### Computed density of states near the Fermi level and lattice parameter c of crystals of space group R32 that contain tungsten

Calculations with r2SCAN in the unnamed plane-wave code supplied the density of states near the Fermi level and lattice parameter c of the 10 crystals of space group R32 that contain tungsten shown in the table.

| crystal | DOS within 0.2 eV of the Fermi level (states/eV per atom) | c (Å) |
|---|---|---|
| Al5W | 0.246 | 13.13 |
| Hf3W3Sb2 | 0.394 | 9.21 |
| W3P2C | 0.396 | 9.19 |
| Ti3W3Sb2 | 0.426 | 8.85 |
| Al2W3Mo3 | 0.426 | 8.59 |
| Nb3W5 | 0.740 | 8.88 |
| Ta3Al2W3 | 0.808 | 8.75 |
| Nb3Al2W3 | 0.902 | 8.75 |
| Ti3W5 | 1.002 | 8.90 |
| Ti3Al2W3 | 1.016 | 8.59 |

On the whole, the density of states near the Fermi level falls as the lattice parameter c rises, though the trend admits exceptions. Take Ti3W5 and Al2W3Mo3. The lattice parameter c of Ti3W5 is larger, 8.90 Å against 8.59 Å, but its density of states near the Fermi level, 1.002 states/eV per atom, is higher than that of Al2W3Mo3, 0.426 states/eV per atom. Although their lattice parameter c is almost equal (8.59 Å for Al2W3Mo3, 8.75 Å for Nb3Al2W3), the two crystals differ markedly in density of states near the Fermi level, with 0.426 states/eV per atom and 0.902 states/eV per atom.